**Effective electron mass and maximum zone-centre phonon frequency without LO shift of crystals with the half-Heusler structure: calculated values**

We calculated the effective electron mass and maximum zone-centre phonon frequency without LO shift of 11 crystals with the half-Heusler structure using r2SCAN as implemented in GPAW. The table below collects the values.

```
crystal  electron mass (mₑ)  max. phonon at Γ, no LO shift (cm⁻¹)
ZrCoP                 2.539                                   300
ZrCoAs                2.246                                   253
TiCoBi                1.951                                   242
ZrCoSb                1.662                                   235
ZrCoBi                1.555                                   219
HfCoBi                1.389                                   220
HfNiGe                0.654                                   248
TaFeSb                0.352                                   275
CaMgGe                0.352                                   229
NbFeSb                0.327                                   266
LiAgS                 0.108                                   247
```

Across these crystals, the maximum zone-centre phonon frequency without LO shift and the effective electron mass appeared to vary independently. The highest maximum zone-centre phonon frequency without LO shift belonged to ZrCoP (300 cm⁻¹), the lowest to ZrCoBi (219 cm⁻¹). The mean maximum zone-centre phonon frequency without LO shift was 227 cm⁻¹ for the 3 crystals that contain bismuth and 257 cm⁻¹ for the remainder.